### Ionisation energy, electron affinity and minimum direct gap of films that contain gallium

CP2K calculations with PBE+D4 give the ionisation energy, electron affinity and minimum direct gap of the 8 films that contain gallium listed here. Geometries come from an earlier relaxation with PBEsol.

```
crystal             crystal structure   film  ionisation energy (eV)  electron affinity (eV)  minimum direct gap (eV)
GaInSb2(11-20)                    R3m  4.5 Å                    4.75                     3.7                    1.319
GaIn2As2N(100)                   Imm2  7.7 Å                    4.89                     4.1                    0.816
GaAs(11-20)                  wurtzite  6.0 Å                    5.16                     4.3                    1.348
GaAlN2(11-20)                     R3m  4.7 Å                    5.32                     3.9                    1.472
GaP(110)                  zinc blende  5.8 Å                    5.38                     5.0                    0.851
Al3Ga2SbAs4(11-20)                R3m  4.1 Å                    5.41                     3.7                    1.755
GaAl3N4(11-20)                   P3m1  4.7 Å                    5.45                     3.6                    1.872
Ga2PN(11-20)                      R3m  3.5 Å                    5.70                     3.3                    2.484
```

The ionisation energy ranges from 4.75 eV for GaInSb2(11-20) to 5.70 eV for Ga2PN(11-20). A higher ionisation energy tends to go with a larger minimum direct gap. GaP(110) and GaAs(11-20) run against this trend. The ionisation energy of GaP(110) is higher (5.38 eV against 5.16 eV), but its minimum direct gap is smaller (0.851 eV against 1.348 eV). Despite similar ionisation energies, 5.38 eV and 5.41 eV, the minimum direct gap of GaP(110) (0.851 eV) differs clearly from that of Al3Ga2SbAs4(11-20) (1.755 eV).